Calculated lattice parameter c, mean nearest-neighbour distance and lattice parameter b of crystals of space group C222

Using VASP 6.6.1, the lattice parameter c, mean nearest-neighbour distance and lattice parameter b of 7 crystals of space group C222 were calculated with PBE+U. The results are tabulated below.

```
crystal    c (Å)  mean nearest-neighbour distance (Å)   b (Å)
GePb2O6    6.787                                 1.93  10.269
Hf2GeO6    6.552                                 1.85  10.183
Si2GeO6    5.716                                 1.64   9.139
Ti2GeO6    6.315                                 1.81   9.902
Zr2HfTiO8  5.624                                 2.03  10.497
Zr2GeO6    6.600                                 1.86  10.234
GeC2O6     5.207                                 1.43   8.340
```

The largest mean nearest-neighbour distance in the table is found for Zr2HfTiO8 (2.03 Å), the smallest for GeC2O6 (1.43 Å). When sorted by mean nearest-neighbour distance, the crystals stand in exactly the same order as when sorted by lattice parameter b, without exception. No monotonic trend in mean nearest-neighbour distance is found down the group in the series Ti2GeO6 1.81 Å, Zr2GeO6 1.86 Å, Hf2GeO6 1.85 Å, in which only one element is varied.